Results for films with (010) faces (mean nearest-neighbour distance and surface energy)

I calculated the mean nearest-neighbour distance and surface energy of 6 films with (010) faces with SevenNet-l3i5, using SevenNet, and the values are collected in the table below.

```
crystal       crystal structure    film  mean nearest-neighbour distance (Å)  surface energy (J/m²)
TaWSi4(010)                Cmmm  16.0 Å                                 2.67                    1.5
ZrTiSi2(010)             Pmc2_1  10.4 Å                                 2.53                    2.0
PdGe(010)                  Pnma   5.3 Å                                 2.52                    0.8
PtSi(010)                  Pnma   5.5 Å                                 2.42                    1.3
SrMgF4(010)              Cmc2_1   7.4 Å                                 2.06                    0.4
ZrHfO4(010)              P2_1/m   7.1 Å                                 2.03                    0.9
```

Where the mean nearest-neighbour distance is larger, the surface energy is mostly higher as well. Compare TaWSi4(010) with ZrTiSi2(010). The mean nearest-neighbour distance of TaWSi4(010) is 2.67 Å, that of ZrTiSi2(010) 2.53 Å, but the surface energy of TaWSi4(010), 1.5 J/m², is lower than that of ZrTiSi2(010), 2.0 J/m².